## Calculated Young's modulus and Poisson's ratio for crystals that contain tin

The table lists Young's modulus and Poisson's ratio for 7 crystals that contain tin, calculated with PET-OMat-S in UPET 0.3.1.

```
crystal          structure  Young's modulus (GPa)  Poisson's ratio
Ge2SnN4                 Cc                 187.16             0.29
Hf2SiSnO8             Imm2                 252.18             0.29
ScAuSn        half-Heusler                 103.31             0.30
MnCu2SnSe2S2          Fmm2                  57.64             0.34
CsRb3Au7Sn2            R3m                  27.86             0.36
CdAuSn2              P-3m1                  28.67             0.38
NiCuAgSn            Pmn2_1                  57.94             0.41
```

In most cases a crystal with a higher Young's modulus has a lower Poisson's ratio. NiCuAgSn is an exception: its Young's modulus is higher than that of CsRb3Au7Sn2 (57.94 GPa against 27.86 GPa), yet its Poisson's ratio is higher (0.41 against 0.36).